The following table summarises calculated lattice thermal conductivity at 300 K and lattice parameter c for 9 crystals of space group Cmc2_1, obtained with PBEsol in the unnamed code.

| crystal | lattice thermal conductivity at 300 K (W/(m K)) | c (Å) |
|---|---|---|
| Mg2PN3 | 25 | 4.71 |
| Zn2PN3 | 29 | 4.94 |
| Mg2AsN3 | 38 | 5.04 |
| MgZn2O3 | 25 | 5.19 |
| VZn2N3 | 24 | 5.22 |
| Mg2SbN3 | 36 | 5.35 |
| MgZn2S3 | 14 | 6.26 |
| Mg2CdSeS2 | 6 | 6.65 |
| Ag2SiTe3 | 1 | 7.15 |

On the whole, the lattice parameter c runs against the lattice thermal conductivity at 300 K, with crystals of higher lattice thermal conductivity at 300 K mostly showing a smaller lattice parameter c. The trend does not hold for every pair. For Mg2SbN3 the lattice thermal conductivity at 300 K is 36 W/(m K), higher than the 25 W/(m K) of Mg2PN3, but the lattice parameter c of Mg2SbN3 is 5.35 Å, which is larger than the 4.71 Å found for Mg2PN3.